Table of volume per atom and density for crystals of space group P-31m

This table holds calculated volume per atom and density for 9 crystals of space group P-31m. The method is SevenNet-l3i5, and the program is SevenNet. The mean atomic mass is not a calculated result. It follows from the formula.

| crystal | volume per atom (Å³) | mean atomic mass (u) | density (g/cm³) |
|---|---|---|---|
| CoAs2O6 | 10.330 | 34 | 5.4 |
| Ta5CrN6 | 10.660 | 87 | 13.5 |
| Ta5WN6 | 10.813 | 98 | 15.0 |
| Ta5MoN6 | 10.845 | 90 | 13.8 |
| CaLiAlF6 | 13.395 | 21 | 2.6 |
| Ti6O | 15.356 | 43 | 4.7 |
| Zr10AlCd6Sn | 21.978 | 96 | 7.3 |
| Zr10AlSnPb6 | 23.032 | 128 | 9.2 |
| Y6O | 26.916 | 78 | 4.8 |

The density ranges from 2.6 g/cm³ for CaLiAlF6 up to 15.0 g/cm³ for Ta5WN6. Crystals with a higher mean atomic mass mostly have a higher density too. Ta5CrN6 and Zr10AlCd6Sn are one counterexample. The mean atomic mass of Zr10AlCd6Sn (96 u) is higher than that of Ta5CrN6 (87 u), but the density of Zr10AlCd6Sn (7.3 g/cm³) is lower than that of Ta5CrN6 (13.5 g/cm³). Compared with Ta5CrN6, Zr10AlCd6Sn has heavier atoms and still the lower density. That follows from the room its atoms take up, 21.978 Å³ against 10.660 Å³, since density is mean atomic mass divided by volume per atom. Mean density: 14.1 g/cm³ for the 3 crystals that contain tantalum, 5.7 g/cm³ for all others. Swapping one element for the next one down its group raises the density each time: Ta5CrN6 13.5 g/cm³, Ta5MoN6 13.8 g/cm³, Ta5WN6 15.0 g/cm³.